# Table of refractive index at 193 nm, median optical transition energy and density for crystals that contain oxygen

HSE06 calculations in VASP 6.6.1 give the refractive index at 193 nm, median optical transition energy and density shown below for 9 crystals that contain oxygen.

| crystal | refractive index at 193 nm | median optical transition energy (eV) | density (g/cm³) |
|---|---|---|---|
| LiO (P4_2/mnm) | 1.70 | 11.805 | 1.96 |
| GeSnO4 (I-4) | 1.83 | 11.501 | 3.61 |
| Mg5CdO6 (P-6m2) | 1.84 | 11.849 | 3.82 |
| Mg5HgO6 (P-6m2) | 1.84 | 10.011 | 4.68 |
| VAuO3 (R-3) | 1.89 | 5.439 | 7.99 |
| Sc2Ge2O7 (C2/m) | 2.20 | 11.172 | 4.19 |
| TiO2 (I4_1/amd) | 2.24 | 8.053 | 3.90 |
| K2TaNbO6 (R3m) | 2.31 | 9.125 | 5.83 |
| TiSnO3 (P4mm) | 2.58 | 7.596 | 5.32 |

Where the density is higher, the median optical transition energy is usually lower. An exception: Mg5HgO6 has the higher density (4.68 g/cm³ against 3.90 g/cm³ for TiO2) but a higher median optical transition energy (10.011 eV against 8.053 eV). Values of density run from 1.96 g/cm³ (LiO) up to 7.99 g/cm³ (VAuO3).